## Elastic constant C44, shear modulus and mean nearest-neighbour distance of selected crystals that contain selenium

Calculated values of elastic constant C44, shear modulus and mean nearest-neighbour distance are tabulated for 16 crystals that contain selenium. The method is PBE+D3 and the program CP2K 2026.2.

| crystal | structure | C44 (GPa) | shear modulus (GPa) | mean nearest-neighbour distance (Å) |
|---|---|---|---|---|
| HgPbSe2 | R3m | 0.9 | 4 | 2.726 |
| BaLi4Se2I2 | P4/mmm | 5.2 | 10 | 2.747 |
| SrLi4Se2I2 | P4/mmm | 8.4 | 11 | 2.682 |
| In2TeSe | R3m | 9.1 | 13 | 2.770 |
| In2SeS | P-3m1 | 9.6 | 15 | 2.610 |
| In2SeS | R3m | 10.6 | 15 | 2.610 |
| Al2TeSe2 | R-3m | 11.4 | 22 | 2.581 |
| Ga2TeSe | R3m | 11.5 | 18 | 2.523 |
| Ga2SeS | P-6m2 | 12.4 | 23 | 2.419 |
| ZnCdSe2 | P3m1 | 15.5 | 19 | 2.518 |
| LiIn2AgSe4 | I-4 | 19.6 | 13 | 2.553 |
| GaAgSe2 | I-42d | 20.4 | 16 | 2.488 |
| CdSe | zinc blende | 20.8 | 14 | 2.656 |
| Bi2Se3 | R-3m | 21.8 | 21 | 2.927 |
| CdSe | rock salt | 28.8 | 34 | 2.845 |
| Mg3ZnSe4 | Pm-3m | 45.7 | 46 | 2.736 |

- The highest elastic constant C44 belongs to Mg3ZnSe4 (45.7 GPa) and the lowest to HgPbSe2 (0.9 GPa).
- Crystals with a higher elastic constant C44 mostly have a higher shear modulus as well.
- Compare CdSe (zinc blende) with Al2TeSe2: the elastic constant C44 is 20.8 GPa and 11.4 GPa respectively, so CdSe (zinc blende) has the higher elastic constant C44, yet its shear modulus is lower (14 GPa against 22 GPa).